### Computed surface energy and mean nearest-neighbour distance of films with (0001) faces

This table lists the surface energy and mean nearest-neighbour distance of 11 films with (0001) faces. All values were calculated with EAM in LAMMPS.

| crystal | crystal structure | film | surface energy (J/m²) | mean nearest-neighbour distance (Å) |
|---|---|---|---|---|
| TiW4(0001) | R-3m | 4.6 Å | 3.340 | 2.646 |
| Al3Cu2(0001) | P-3m1 | 20.0 Å | 0.987 | 2.442 |
| Fe3Co2(0001) | R-3m | 12.3 Å | 2.172 | 2.411 |
| Fe2Ni(0001) | P-3m1 | 12.3 Å | 1.887 | 2.425 |
| Cu(0001) | P6_3/mmc | 6.3 Å | 1.174 | 2.533 |
| Al3Pt2(0001) | P-3m1 | 15.7 Å | 0.858 | 2.573 |
| Ti(0001) | hcp | 13.9 Å | 1.283 | 2.916 |
| CoNi2(0001) | P-3m1 | 18.0 Å | 1.800 | 2.493 |
| MgAl2(0001) | CdI2 type | 7.2 Å | 0.621 | 2.918 |
| W4Mo(0001) | R-3m | 4.5 Å | 3.360 | 2.626 |
| Ru(0001) | hcp | 12.7 Å | 3.034 | 2.657 |

Sort the crystals by the mean nearest-neighbour distance, and the surface energy shows no clear pattern. Of all crystals here, W4Mo(0001) has the highest surface energy: 3.360 J/m². MgAl2(0001) has the lowest surface energy: 0.621 J/m².